# Crystals that contain tin: density and volume per atom

We report the density and volume per atom of 6 crystals that contain tin, calculated at the r2SCAN level with VASP. The mean atomic mass is not a calculated result but follows from the formula.

```
crystal            mean atomic mass (u)  density (g/cm³)  volume per atom (Å³)
NaLaHfSnO6 (I-4)                   55.5              7.1                  13.0
GeSnSb4Te8 (P2/m)                 121.4              6.6                  30.7
Sc2Ni2Sn (P4/mbm)                  65.2              6.4                  16.9
Sn3PbSeS3 (Pm-3m)                  92.3              6.0                  25.8
Ca4SnPbO8 (P2/m)                   43.9              5.4                  13.5
Si3Ge2Sn (Cm)                      58.0              4.2                  23.2
```

Among all entries, GeSnSb4Te8 has the largest volume per atom at 30.7 Å³, while NaLaHfSnO6 has the smallest at 13.0 Å³. The data show a tendency for volume per atom to be larger where mean atomic mass is higher. For NaLaHfSnO6 and Ca4SnPbO8, the trend is reversed: 55.5 u against 43.9 u in mean atomic mass, but 13.0 Å³ against 13.5 Å³ in volume per atom, so the volume per atom of NaLaHfSnO6 is smaller.

These results do not establish that every crystal listed can be made, and some are known only from calculations.